# Calculated mean nearest-neighbour distance, net spin moment per atom and density for crystals of three elements

Here are mean nearest-neighbour distance, net spin moment per atom and density for 8 crystals of three elements. None of these are measured. They were calculated with AM05 in VASP. Note on the mass column: it is taken from the formula, not from the calculations.

```
crystal,mean atomic mass (u),mean nearest-neighbour distance (Å),net moment per atom (μB),density (g/cm³)
Mn2Ni5Pt (P4/mmm),74.80,2.49,1.2,10.9
MnGaRh2 (Heusler),82.62,2.58,1.0,10.4
Sc3Mn3Sn2 (P-6m2),67.14,2.89,1.0,6.2
CrReO4 (P-43m),50.37,1.82,0.8,6.1
LiMn2S4 (spinel),35.01,2.32,0.7,3.5
FeCo2Sn3 (Cmmm),88.31,2.59,0.3,8.9
In2NiS4 (spinel),59.51,2.33,0.2,4.9
Al2NiS4 (C2/m),34.41,2.35,0.0,3.6
```

Crystals with a higher density mostly have a larger net spin moment per atom as well. The tendency does not hold for FeCo2Sn3 and CrReO4. The density is 8.9 g/cm³ for FeCo2Sn3 and 6.1 g/cm³ for CrReO4. The net spin moment per atom is 0.3 μB for FeCo2Sn3 and 0.8 μB for CrReO4, so smaller for FeCo2Sn3. Compare also In2NiS4 with LiMn2S4. The density is higher for In2NiS4 (4.9 g/cm³) than for LiMn2S4 (3.5 g/cm³). The net spin moment per atom of In2NiS4 (0.2 μB) is nevertheless smaller than that of LiMn2S4 (0.7 μB). The largest net spin moment per atom in the table belongs to Mn2Ni5Pt. The smallest belongs to Al2NiS4. Split the table in two. The 4 crystals that contain manganese have a mean net spin moment per atom of 1.0 μB. The rest have a mean of 0.3 μB.